The table lists the band gap, elastic constant C33 and transverse speed of sound of 9 crystals of space group R-3, calculated with PBEsol in VASP.

| crystal | band gap (eV) | C33 (GPa) | transverse speed of sound (km/s) |
|---|---|---|---|
| MgSnSe3 | 0.147 | 82.63 | 2.0 |
| CdPbO3 | 0.000 | 139.19 | 2.1 |
| ZnPdF6 | 1.624 | 93.19 | 2.4 |
| La2HfPbO6 | 2.338 | 121.11 | 2.4 |
| MgPdF6 | 1.887 | 90.45 | 2.7 |
| ScAlBi2O6 | 2.613 | 222.05 | 3.1 |
| RbAlC2O6 | 4.621 | 64.19 | 3.3 |
| SrSnB2O6 | 3.817 | 119.85 | 3.3 |
| MnZnC2O6 | 2.058 | 139.06 | 3.5 |

Compared pair by pair, the crystal whose band gap is larger usually has the higher transverse speed of sound too. ScAlBi2O6 and MnZnC2O6 run counter to this tendency. The band gap of ScAlBi2O6 (2.613 eV) exceeds that of MnZnC2O6 (2.058 eV), whereas the transverse speed of sound of ScAlBi2O6 (3.1 km/s) is lower than that of MnZnC2O6 (3.5 km/s). Averaged over the 6 crystals that contain oxygen, the band gap is 2.575 eV. For the rest it is 1.219 eV. Of all entries, RbAlC2O6 has the largest band gap (4.621 eV) and CdPbO3 the smallest band gap (0.000 eV).